Sheets that contain selenium: ionisation energy, minimum direct gap and electron affinity

The table lists 7 sheets that contain selenium together with their ionisation energy, minimum direct gap and electron affinity, as calculated with HSE06@PBE in GPAW 26.7.0. Before these calculations, we relaxed all structures with rVV10.

\begin{tabular}{lrrrr}
\hline
crystal & form & ionisation energy (eV) & minimum direct gap (eV) & electron affinity (eV) \\
\hline
SnSe & 2 layers & 4.669 & 1.4 & 3.43 \\
Sb2Se3 & 2 layers & 5.459 & 1.4 & 4.23 \\
GeSe & 3 layers & 5.024 & 1.6 & 3.47 \\
Cd2AsPSe6 & 4 layers & 6.389 & 1.8 & 4.67 \\
GaAsP2Se6 & single layer & 5.541 & 1.8 & 3.99 \\
WSe2 & 3 layers & 5.080 & 2.0 & 3.48 \\
PbSeO3 & 3 layers & 6.714 & 4.1 & 2.65 \\
\hline
\end{tabular}

The ionisation energy is highest for PbSeO3 and lowest for SnSe, with values of 6.714 eV and 4.669 eV. As a rough rule here, the larger the minimum direct gap, the higher the ionisation energy. GeSe and Sb2Se3 go against this. The minimum direct gap of GeSe is larger (1.6 eV versus 1.4 eV), but its ionisation energy, 5.024 eV, is lower than the 5.459 eV of Sb2Se3.